**Maximum zone-centre phonon frequency without LO shift, minimum optical phonon frequency and volume per atom of crystals that contain cobalt**

What follows are calculated maximum zone-centre phonon frequency without LO shift, minimum optical phonon frequency and volume per atom for 16 crystals that contain cobalt. I did the calculations in UPET at the PET-OMat-S level.

| crystal | max. phonon at Γ, no LO shift (cm⁻¹) | min. optical phonon at Γ (cm⁻¹) | volume per atom (Å³) |
|---|---|---|---|
| Li2CoCl4 (Cmmm) | 329.8 | 102 | 19.404 |
| ThZn4Co (Cmcm) | 239.1 | 38 | 17.733 |
| CaLi9Co2 (P6/mmm) | 391.9 | 29 | 17.679 |
| NbCoRuMo (Pmmm) | 255.6 | 72 | 14.532 |
| TiCoNi2Si8 (Cmmm) | 398.6 | -127 | 14.157 |
| CoPtSiGe (P4mm) | 370.0 | 120 | 13.897 |
| Ti2Co2SiGe (P-6m2) | 402.1 | -63 | 13.774 |
| CoRe2Si (F-43m) | 241.2 | 160 | 13.503 |
| NdCoB2 (Pmn2_1) | 1030.7 | 34 | 12.996 |
| CoS (NiAs type) | 333.4 | 80 | 12.541 |
| Fe3Co2Pt (Cmmm) | 254.0 | 98 | 12.440 |
| TiCo6Si3Ge3 (P6mm) | 446.1 | -90 | 12.370 |
| CoCuRu (Imm2) | 258.1 | 165 | 12.134 |
| AlCo2Cu (P4/mmm) | 317.6 | 198 | 11.438 |
| Lu2TiCoO6 (Fm-3m) | 827.5 | -352 | 11.167 |
| CoNi6 (C2/m) | 280.9 | 134 | 10.773 |

Of all the crystals here, AlCo2Cu has the highest minimum optical phonon frequency, 198 cm⁻¹, and Lu2TiCoO6 the lowest minimum optical phonon frequency, -352 cm⁻¹. I see a general trend: a higher minimum optical phonon frequency usually comes with a lower maximum zone-centre phonon frequency without LO shift. An exception I noticed is AlCo2Cu: its minimum optical phonon frequency of 198 cm⁻¹ is above the 38 cm⁻¹ of ThZn4Co, but its maximum zone-centre phonon frequency without LO shift, 317.6 cm⁻¹, is higher than the 239.1 cm⁻¹ I get for ThZn4Co. CoPtSiGe and NbCoRuMo likewise do not fit. Although the minimum optical phonon frequency of CoPtSiGe is higher (120 cm⁻¹ versus 72 cm⁻¹), CoPtSiGe has a maximum zone-centre phonon frequency without LO shift of 370.0 cm⁻¹, which is higher than the 255.6 cm⁻¹ I got for NbCoRuMo. If I take only the 4 crystals that contain titanium, the minimum optical phonon frequency averages -158 cm⁻¹. The others average 102 cm⁻¹.

A quick word on the phonon frequencies in the table: where a value is negative, it stands for an imaginary frequency, and that tells us the structure isn't stable as it stands. One caveat: calculations of this sort cannot confirm that every crystal here can be made, and some are only known on paper.